## Density of states near the Fermi level, work function and maximum atomic spin moment across a set of films that contain vanadium

Using PBEsol in CP2K, density of states near the Fermi level, work function and maximum atomic spin moment were calculated for 11 films that contain vanadium, and the table gives the results.

| crystal | crystal structure | film | DOS within 0.2 eV of the Fermi level (states/eV per atom) | work function (eV) | max. spin moment of an atom (μB) |
|---|---|---|---|---|---|
| NbVO4(100) | P-42_1m | 4.7 Å | 0.4 | 5.151 | 1.9 |
| VO2(001) | rutile | 4.2 Å | 0.3 | 4.900 | 0.9 |
| VRh2Sn(100) | I4/mmm | 4.0 Å | 0.9 | 4.736 | 0.0 |
| VW2Si6(010) | Immm | 3.9 Å | 1.1 | 4.489 | 1.1 |
| VSi2(0001) | P6_422 | 10.6 Å | 0.6 | 4.338 | 1.3 |
| Ti2VO5(001) | – | 10 Å, V at the surface | 0.5 | 4.135 | 2.2 |
| Ta2VN3(11-20) | – | 9 Å, V at the surface | 0.3 | 4.134 | 1.6 |
| NbVN2(100) | Imm2 | 8.5 Å | 0.4 | 4.088 | 1.5 |
| TaVN(100) | P4/nmm | 6.1 Å | 0.8 | 3.993 | 1.1 |
| V2C(11-20) | CdI2 type | 7.2 Å | 0.6 | 3.848 | 0.8 |
| Hf2VCN2(010) | Imm2 | 6.6 Å | 0.3 | 3.277 | 1.2 |

The density of states near the Fermi level does not follow the work function in any clear way across these crystals.